**A comparison of band gap and density in crystals with the zinc-blende structure that contain chlorine**

Calculations with PBE in VASP provided the band gap and density of 6 crystals with the zinc-blende structure that contain chlorine, which are presented in the following table. The column for mean atomic mass is derived from the chemical formulae rather than from the calculations.

| crystal | band gap (eV) | density (g/cm³) | mean atomic mass (u) |
|---|---|---|---|
| NaCl | 4.8 | 1.587 | 29.22 |
| KCl | 4.7 | 1.399 | 37.27 |
| CsCl | 4.3 | 2.346 | 84.18 |
| AgCl | 1.3 | 4.291 | 71.66 |
| CuCl | 0.5 | 4.104 | 49.50 |
| CdCl | 0.0 | 3.454 | 73.93 |

The largest band gap in the table belongs to NaCl, with 4.8 eV. At the other end of the range lies CdCl, with 0.0 eV. The data suggest an inverse tendency: where the density is higher, the band gap is usually smaller. An exception is AgCl. Its density (4.291 g/cm³) is higher than that of CdCl (3.454 g/cm³), yet its band gap, 1.3 eV, is larger than the 0.0 eV of CdCl.